Calculated mean nearest-neighbour distance and surface energy of films that contain lutetium

The table lists 10 films that contain lutetium with their mean nearest-neighbour distance and surface energy. All values were calculated with r2SCAN in the unnamed code.

```
crystal	crystal structure	film	mean nearest-neighbour distance (Å)	surface energy (J/m²)
LuC2(100)	I4/mmm	3.5 Å	1.6582	1.2
Lu2YN3(010)	Immm	7.2 Å	2.3248	1.3
LuS(10-10)	NiAs type	9.4 Å	2.6798	0.9
Ba3Lu2O6(101)	I4/mmm	8.4 Å	2.2479	0.8
Lu4S5O(100)	C2	4.9 Å	2.4526	0.7
NaLuSeS(100)	I4_1md	11.2 Å	2.6929	0.4
LuGaO3(11-20)	R3c	5.4 Å	1.9449	1.3
Ba2LuCu3O6(101)	P4/mmm	7.2 Å	2.0132	1.0
LuVO4(110)	I4_1/amd	10.0 Å	1.7902	1.0
Lu2Si3N4O3(100)	P-42_1m	7.6 Å	1.7165	2.7
```

Among these crystals, the mean nearest-neighbour distance is largest for NaLuSeS(100) (2.6929 Å). It is smallest for LuC2(100) (1.6582 Å). In most cases, the crystal with the larger mean nearest-neighbour distance has the lower surface energy. Some pairs break this pattern. Lu2YN3(010) and LuVO4(110) go against this tendency. Lu2YN3(010) has the larger mean nearest-neighbour distance of the two (2.3248 Å against 1.7902 Å). Yet its surface energy is higher (1.3 J/m² against 1.0 J/m²).